**Calculated lattice parameter c, formation energy, density and volume per atom of crystals of space group P31m**

We start with a table of 12 crystals of space group P31m. Its columns show the lattice parameter c, formation energy, density and volume per atom, each calculated with GPAW at the r2SCAN level.

| crystal | c (Å) | formation energy (eV/atom) | density (g/cm³) | volume per atom (Å³) |
|---|---|---|---|---|
| Ca6Bi3Br2Cl | 7.59 | -1.54 | 4.00 | 36.77 |
| Ca6Sb3Br2Cl | 7.57 | -1.66 | 3.12 | 35.54 |
| Ca6As3Br2Cl | 7.50 | -1.83 | 2.93 | 31.22 |
| ZnCd5Te6 | 7.49 | -0.56 | 5.71 | 33.77 |
| Ca6P3Br2Cl | 7.47 | -1.83 | 2.46 | 29.78 |
| Zn6P3I2Br | 7.28 | -0.48 | 4.45 | 25.48 |
| Zn6Te5Se | 6.99 | -0.61 | 5.63 | 27.26 |
| SiGe8Sn3 | 6.86 | 0.08 | 5.24 | 25.47 |
| GePb6C5 | 6.32 | 1.22 | 9.37 | 20.33 |
| PtBi2 | 6.31 | -0.22 | 12.70 | 26.72 |
| Al6As3PN2 | 6.04 | -0.68 | 3.51 | 17.57 |
| Si6GeC5 | 5.29 | -0.03 | 3.52 | 11.84 |

Broadly speaking, where the density is higher, the formation energy is higher as well. Compare Zn6Te5Se with Si6GeC5. Although Zn6Te5Se has the higher density of the two (5.63 g/cm³ and 3.52 g/cm³), its formation energy of -0.61 eV/atom is lower than the -0.03 eV/atom of Si6GeC5. The mean formation energy is -1.72 eV/atom for the 4 crystals that contain calcium, and -0.16 eV/atom for those that do not. Bear in mind that these calculations cannot show whether every one of these crystals can be made. Some of them exist only on paper.